**Table of shear modulus and band gap for crystals of 5 elements**

Listed here are 6 crystals of 5 elements with their shear modulus and band gap. The values come from calculations with PBE, run in VASP 6.6.1.

| crystal | structure | shear modulus (GPa) | band gap (eV) |
|---|---|---|---|
| Al2Ga2Sb2AsP | Pm | 33 | 0.00 |
| Mg2CdHgTe3S | Pmm2 | 14 | 0.70 |
| Al3InSbAsP2 | Pmm2 | 36 | 0.74 |
| HfSiGeSnO8 | Pmmm | 102 | 1.25 |
| Al2GaInAsP3 | Pmm2 | 41 | 1.45 |
| LaYScAlO6 | R3 | 83 | 4.50 |

LaYScAlO6 shows the largest band gap in the table (4.50 eV), while Al2Ga2Sb2AsP shows the smallest (0.00 eV). In most cases, a crystal whose shear modulus is higher also has a larger band gap. Compared with Mg2CdHgTe3S, Al2Ga2Sb2AsP has a higher shear modulus, 33 GPa against 14 GPa. Even so, its band gap of 0.00 eV is smaller than that of Mg2CdHgTe3S, 0.70 eV. The 3 crystals that contain phosphorus have a mean band gap of 0.73 eV. The others average 2.15 eV.